Mean nearest-neighbour distance and density of selected crystals of four elements

Using vdW-DF-cx within SIESTA 5.4.2, we calculated the mean nearest-neighbour distance and density of 7 crystals of four elements. The results are collected in the table. The mean atomic mass requires no calculation and is obtained from the chemical formula.

| crystal | structure | mean nearest-neighbour distance (Å) | mean atomic mass (u) | density (g/cm³) |
|---|---|---|---|---|
| InCuAgPt | Pmmm | 2.780 | 120.33 | 12.50 |
| Zn3Hg5Se7S | R3m | 2.572 | 111.50 | 6.82 |
| CdHgSeS | Pmm2 | 2.564 | 106.01 | 6.58 |
| GaInCu2O4 | P-3m1 | 1.916 | 46.95 | 6.20 |
| GaInBiI | P6_3mc | 2.858 | 130.11 | 5.87 |
| In4SbAs2P | R3m | 2.654 | 95.23 | 5.29 |
| HfNbMo2S8 | P-6m2 | 2.463 | 59.98 | 5.29 |

- A higher mean atomic mass is, for the most part, accompanied by a larger mean nearest-neighbour distance.
- This tendency is not without exceptions. Although Zn3Hg5Se7S has the higher mean atomic mass (111.50 u against 95.23 u for In4SbAs2P), its mean nearest-neighbour distance of 2.572 Å is smaller than that of In4SbAs2P, 2.654 Å.
- Among the crystals considered, GaInBiI has the largest mean nearest-neighbour distance (2.858 Å), while GaInCu2O4 has the smallest (1.916 Å).